The table covers 13 films with (001) faces. Its columns give the density of states near the Fermi level and work function, computed with PBE in VASP 6.6.1. The calculations used structures already relaxed with a different method, PBEsol.

| crystal | crystal structure | film | DOS within 0.2 eV of the Fermi level (states/eV per atom) | work function (eV) |
|---|---|---|---|---|
| ZrGe(001) | rock salt | 10.8 Å | 0.228 | 4.292 |
| NiB(001) | Cmcm | 8.9 Å | 0.294 | 5.214 |
| NbC(001) | rock salt | 11.1 Å | 0.362 | 3.677 |
| TiSi2(001) | Cmcm | 8.9 Å | 0.368 | 4.486 |
| AuSb2(001) | Pa-3 | 13.3 Å | 0.391 | 4.382 |
| PtSn4(001) | Ccce | 12.8 Å | 0.473 | 4.228 |
| NiGe(001) | Pnma | 8.6 Å | 0.482 | 4.460 |
| CaBi2(001) | Cmcm | 11.3 Å | 0.607 | 3.762 |
| BaSi(001) | – | 10 Å, Ba at the surface | 0.738 | 2.515 |
| TiSi(001) | Pnma | 7.4 Å | 1.040 | 4.057 |
| PtRu2(001) | Immm | 16.3 Å | 1.269 | 4.340 |
| Ru(001) | fcc | 16.9 Å | 1.283 | 4.875 |
| Ni(001) | fcc | 8.7 Å | 1.626 | 4.941 |

NiB(001) has the largest work function in the table, at 5.214 eV. BaSi(001) has the smallest work function, at 2.515 eV. These crystals show no clear relation between density of states near the Fermi level and work function.